Elastic constant C44 and mean nearest-neighbour distance across crystals with the cubic Laves structure

The table below covers 6 crystals with the cubic Laves structure and gives the elastic constant C44 and mean nearest-neighbour distance of each. CHGNet 0.3.0 calculations in the chgnet package supply every value.

```
crystal  C44 (GPa)  mean nearest-neighbour distance (Å)
DyAl2         11.2                                 2.94
HfCd2         31.8                                 2.98
HfZn2         20.8                                 2.75
HfCo2         32.7                                 2.57
ScAl2         15.0                                 2.83
LaAl2          9.9                                 3.04
```

HfCo2 has the highest elastic constant C44 in the table, at 32.7 GPa, and LaAl2 has the lowest, at 9.9 GPa. In most cases, a crystal whose elastic constant C44 is higher has a smaller mean nearest-neighbour distance. HfCd2 and ScAl2 run against this tendency: HfCd2 has the higher elastic constant C44 (31.8 GPa against 15.0 GPa), yet its mean nearest-neighbour distance is larger (2.98 Å against 2.83 Å). The 3 crystals that contain aluminium have a mean elastic constant C44 of 12.0 GPa. The others average 28.4 GPa.